**Comparing band gap and formation energy in crystals that contain oxygen**

Here we look at 14 crystals that contain oxygen. For each one, the table gives the band gap and formation energy, calculated with PBE using VASP.

```json
[
  {"crystal": "Mn2AlAgO6", "structure": "P4/mmm", "band gap (eV)": 0.0, "formation energy (eV/atom)": -1.192},
  {"crystal": "TaAuPb2O6", "structure": "Fm-3m", "band gap (eV)": 0.0, "formation energy (eV/atom)": -1.288},
  {"crystal": "IrWO4", "structure": "P2_1/c", "band gap (eV)": 0.0, "formation energy (eV/atom)": -1.334},
  {"crystal": "LaPb2BiO6", "structure": "P4/mmm", "band gap (eV)": 0.0, "formation energy (eV/atom)": -1.337},
  {"crystal": "Mg4Cu3O7", "structure": "R-3m", "band gap (eV)": 0.0, "formation energy (eV/atom)": -1.722},
  {"crystal": "MgGeO2", "structure": "Pm", "band gap (eV)": 1.3, "formation energy (eV/atom)": -1.787},
  {"crystal": "Li3AlMo2As2O14", "structure": "P-1", "band gap (eV)": 2.8, "formation energy (eV/atom)": -1.953},
  {"crystal": "ScInCdO4", "structure": "Imma", "band gap (eV)": 1.8, "formation energy (eV/atom)": -2.128},
  {"crystal": "HfZn2SiO6", "structure": "R3", "band gap (eV)": 3.3, "formation energy (eV/atom)": -2.320},
  {"crystal": "GdGa3B4O12", "structure": "R32", "band gap (eV)": 2.7, "formation energy (eV/atom)": -2.361},
  {"crystal": "ZrHf4Pb5O15", "structure": "Cmm2", "band gap (eV)": 2.3, "formation energy (eV/atom)": -2.562},
  {"crystal": "CaHfTiPbO6", "structure": "P-42c", "band gap (eV)": 2.6, "formation energy (eV/atom)": -2.827},
  {"crystal": "La3Al2GaO9", "structure": "P-3m1", "band gap (eV)": 3.4, "formation energy (eV/atom)": -3.080},
  {"crystal": "BaSrHfTiO6", "structure": "P4_2/mmc", "band gap (eV)": 2.3, "formation energy (eV/atom)": -3.235}
]
```

- Comparing any two crystals in the table, the one with the higher formation energy will usually have the smaller band gap. This is a general pattern rather than a rule without exceptions.
- We can see an exception when we compare HfZn2SiO6 with BaSrHfTiO6. HfZn2SiO6 has the higher formation energy (−2.320 eV/atom against −3.235 eV/atom), and yet its band gap of 3.3 eV is larger than the 2.3 eV of BaSrHfTiO6.
- Taking the mean formation energy over the 4 crystals that contain hafnium gives −2.736 eV/atom. For the remaining crystals, the mean is −1.818 eV/atom.
- Of all the crystals in the table, Mn2AlAgO6 has the highest formation energy, at −1.192 eV/atom, and BaSrHfTiO6 has the lowest formation energy, at −3.235 eV/atom.